## Mean nearest-neighbour distance and Young's modulus of crystals of space group C2

Below are the mean nearest-neighbour distance and Young's modulus of 9 crystals of space group C2. They were calculated with PET-OMat-S. The program was UPET 0.3.1. Mean atomic mass comes directly from the formula. The calculations do not produce it.

| crystal | mean nearest-neighbour distance (Å) | mean atomic mass (u) | Young's modulus (GPa) |
|---|---|---|---|
| K2Hg3Ge2Te8 | 2.78 | 123.1 | 12 |
| NaFeP2S7 | 2.16 | 33.2 | 21 |
| ZnCuAgSnSe4 | 2.50 | 83.9 | 50 |
| SiO2 | 1.63 | 20.0 | 59 |
| Si3Ge5Sn2 | 2.48 | 68.5 | 100 |
| Al2Ga3In3P8 | 2.42 | 53.5 | 102 |
| Li2Pd7Pt7 | 2.74 | 132.8 | 158 |
| VCoNi3Mo | 2.53 | 63.7 | 228 |
| Ta4AsP3 | 2.54 | 111.5 | 279 |

The highest Young's modulus belongs to Ta4AsP3. The lowest Young's modulus belongs to K2Hg3Ge2Te8. Sorting these crystals by Young's modulus gives no clear pattern in the mean nearest-neighbour distance.